Calculations with PBE in CP2K 2026.2 provided the ionisation energy and minimum direct gap of 6 films that contain rubidium, which are summarized in the table below. The geometries were taken from an earlier relaxation with r2SCAN.

```
crystal         crystal structure    film  ionisation energy (eV)  minimum direct gap (eV)
Rb2SiF6(110)                Fm-3m   9.2 Å                    8.07                    6.553
RbCl(001)               rock salt   6.7 Å                    5.98                    4.786
RbBr(110)               rock salt  14.9 Å                    5.40                    3.691
Rb2Se(110)           antifluorite  11.5 Å                    3.29                    1.615
Rb2PdC2(11-20)              P-3m1   8.0 Å                    2.65                    1.020
Rb2PtC2(11-20)              P-3m1   8.2 Å                    2.30                    0.509
```

Among these crystals, Rb2SiF6(110) has the largest minimum direct gap (6.553 eV), while Rb2PtC2(11-20) has the smallest (0.509 eV). The ranking by ionisation energy and the ranking by minimum direct gap are identical for every crystal in the table.